The following table summarizes the change in volume per atom and distance to the site's neighbours of 9 point defects in crystals that contain palladium, as calculated with CP2K at the PBEsol level.

| crystal | crystal structure | defect | change in volume (%) | mean distance to neighbours (Å) |
|---|---|---|---|---|
| Pd | fcc | 12.5% Cu | -2.4 | 2.728 |
| Pd3Pb2S2 | R-3m | 12.5% As | -1.5 | 2.664 |
| Pd6SiGe2 | P-6 | 16.7% Ga | -0.2 | 2.459 |
| Pd3Sn | Cu3Au type | Sb-doped, cell of 32 atoms | -0.1 | 2.836 |
| PdTe2 | CdI2 type | Pt-doped, cell of 27 atoms | 0.2 | 2.712 |
| In2Pd3PCl | R3m | S-doped, cell of 28 atoms | 0.3 | 2.313 |
| HfPdSi | Pnma | 12.5% As | 0.7 | 2.686 |
| LaPd2Sb2 | P4/nmm | 12.5% Pb | 0.8 | 2.763 |
| TiPdGe | P-62m | Sb-doped, cell of 27 atoms | 2.3 | 2.705 |

The smallest change in volume per atom is obtained for Pd with 12.5% Cu, with -2.4 %, and the largest for Sb-doped TiPdGe, with 2.3 %. Within this set, the change in volume per atom and the distance to the site's neighbours appear to be unrelated.